Mean nearest-neighbour distance, surface energy and electron affinity of films with (110) faces: calculated values

Calculations with r2SCAN in VASP gave the mean nearest-neighbour distance, surface energy and electron affinity shown below for 13 films with (110) faces.

```
crystal	crystal structure	film	mean nearest-neighbour distance (Å)	surface energy (J/m²)	electron affinity (eV)
KCl(110)	rock salt	11.0 Å	3.0873	0.302	0.934
ZnTe(110)	zinc blende	17.1 Å	2.6216	0.324	3.346
CdS(110)	zinc blende	12.4 Å	2.5032	0.457	4.339
InAs(110)	zinc blende	4.3 Å	2.5889	0.472	3.465
Zn2CdO3(110)	I4/mmm	6.7 Å	2.1154	0.616	4.220
AlSb(110)	zinc blende	8.7 Å	2.6591	0.646	4.088
BaSe(110)	rock salt	6.9 Å	3.2535	0.730	2.205
AlAs(110)	zinc blende	6.1 Å	2.4355	0.917	4.979
AlP(110)	zinc blende	11.6 Å	2.3385	1.043	4.348
SiGeO4(110)	C222_1	14.9 Å	1.6377	1.140	3.679
GaN(110)	rock salt	10.5 Å	2.0419	2.095	4.796
AlN(110)	rock salt	4.3 Å	1.9727	3.892	4.388
SiN2(110)	Pa-3	4.7 Å	1.5764	4.761	5.063
```

The electron affinity and the mean nearest-neighbour distance tend to move in opposite directions. Where the electron affinity is larger, the mean nearest-neighbour distance is mostly smaller. AlAs(110) departs from the tendency relative to SiGeO4(110): a larger electron affinity (4.979 eV against 3.679 eV) with a larger mean nearest-neighbour distance (2.4355 Å against 1.6377 Å). Of all entries, SiN2(110) has the largest electron affinity (5.063 eV). The smallest belongs to KCl(110) (0.934 eV).